# Crystals of space group P3m1: elastic constant C33, bulk modulus and minimum optical phonon frequency

This screening covers 14 crystals of space group P3m1. For each crystal, the elastic constant C33, bulk modulus and minimum optical phonon frequency were computed at the r2SCAN level using GPAW.

| crystal | C33 (GPa) | bulk modulus (GPa) | min. optical phonon at Γ (cm⁻¹) |
|---|---|---|---|
| Hg3TeSeS | 76.71 | 47.5 | 14 |
| Cd2HgTe2S | 74.58 | 44.9 | 21 |
| ZnCdHgTe3 | 77.95 | 42.5 | 22 |
| Zn2HgTe2S | 101.73 | 49.7 | 23 |
| MgHg2S3 | 89.90 | 58.0 | 23 |
| MgCdHgTe3 | 64.23 | 39.4 | 23 |
| HgCdTe2 | 70.87 | 40.2 | 24 |
| Zn3HgSe2S2 | 128.94 | 65.4 | 28 |
| AlGaInSb3 | 102.37 | 51.1 | 37 |
| AlGaInAs3 | 137.90 | 68.5 | 49 |
| AlGa2SbP2 | 156.86 | 74.9 | 57 |
| AlGaInP3 | 163.61 | 81.6 | 63 |
| Si5Ge | 198.25 | 92.7 | 90 |
| SrAlGeH | 71.55 | 54.0 | 121 |

Sorting by minimum optical phonon frequency roughly sorts the crystals by bulk modulus as well. Where the minimum optical phonon frequency is higher, the bulk modulus is usually higher. The trend does not hold for MgCdHgTe3 and Hg3TeSeS. MgCdHgTe3 has a higher minimum optical phonon frequency than Hg3TeSeS (23 cm⁻¹ and 14 cm⁻¹). Its bulk modulus of 39.4 GPa is still lower than the 47.5 GPa of Hg3TeSeS. Consider AlGaInP3 63 cm⁻¹, AlGaInAs3 49 cm⁻¹, AlGaInSb3 37 cm⁻¹. Here one element is replaced by the next one down its group, and the minimum optical phonon frequency decreases every time. The mean minimum optical phonon frequency is 22 cm⁻¹ for the 8 crystals that contain mercury. It is 70 cm⁻¹ for all other crystals listed. Some of these crystals exist only on paper. Calculations of this kind do not show whether all of them can be made.